### Crystals that contain sulfur: density, mean nearest-neighbour distance, effective hole mass and minimum direct gap

This page collects the calculated density, mean nearest-neighbour distance, effective hole mass and minimum direct gap of 15 crystals that contain sulfur, obtained with rSCAN in GPAW 26.7.0.

<table>
<tr><th>crystal</th><th>structure</th><th>density (g/cm³)</th><th>mean nearest-neighbour distance (Å)</th><th>hole mass (mₑ)</th><th>minimum direct gap (eV)</th></tr>
<tr><td>Al2CS</td><td>P3m1</td><td>2.641</td><td>2.0288</td><td>0.551</td><td>2.754</td></tr>
<tr><td>Ga2CS</td><td>P3m1</td><td>4.682</td><td>2.0815</td><td>0.342</td><td>1.620</td></tr>
<tr><td>SiS2</td><td>I-42d</td><td>2.292</td><td>2.1379</td><td>1.128</td><td>3.659</td></tr>
<tr><td>MgS2</td><td>Pa-3</td><td>2.585</td><td>2.2584</td><td>0.996</td><td>2.884</td></tr>
<tr><td>TaCu3S4</td><td>P-43m</td><td>4.993</td><td>2.3249</td><td>0.816</td><td>2.531</td></tr>
<tr><td>ZnS</td><td>zinc blende</td><td>4.164</td><td>2.3281</td><td>0.398</td><td>2.718</td></tr>
<tr><td>GaAuS2</td><td>I-42d</td><td>6.422</td><td>2.3573</td><td>0.195</td><td>0.345</td></tr>
<tr><td>Na2GeS3</td><td>Cmc2_1</td><td>2.383</td><td>2.3940</td><td>1.349</td><td>2.981</td></tr>
<tr><td>Cu3SbS4</td><td>I-43m</td><td>5.100</td><td>2.4715</td><td>1.493</td><td>0.825</td></tr>
<tr><td>MgHgS2</td><td>P3m1</td><td>4.916</td><td>2.4852</td><td>0.407</td><td>1.242</td></tr>
<tr><td>KNbS3</td><td>R3m</td><td>3.185</td><td>2.4914</td><td>0.655</td><td>1.534</td></tr>
<tr><td>Li3SbS4</td><td>I-43m</td><td>2.792</td><td>2.5110</td><td>0.764</td><td>2.340</td></tr>
<tr><td>Na3SbS4</td><td>I-43m</td><td>2.876</td><td>2.5651</td><td>0.998</td><td>2.444</td></tr>
<tr><td>KInS2</td><td>R-3m</td><td>3.797</td><td>2.7837</td><td>0.713</td><td>2.668</td></tr>
<tr><td>KLuS2</td><td>R-3m</td><td>4.704</td><td>2.8169</td><td>0.526</td><td>3.574</td></tr>
</table>

Crystals with a larger minimum direct gap mostly have a lower density. KLuS2 goes against this: its minimum direct gap is larger than that of Li3SbS4 (3.574 eV against 2.340 eV), yet its density is higher (4.704 g/cm³ against 2.792 g/cm³). TaCu3S4 also deviates. Its minimum direct gap of 2.531 eV is larger than the 1.534 eV of KNbS3, but its density of 4.993 g/cm³ is higher than the 3.185 g/cm³ of KNbS3. GaAuS2 has the highest density in the table, 6.422 g/cm³, and SiS2 the lowest density, 2.292 g/cm³.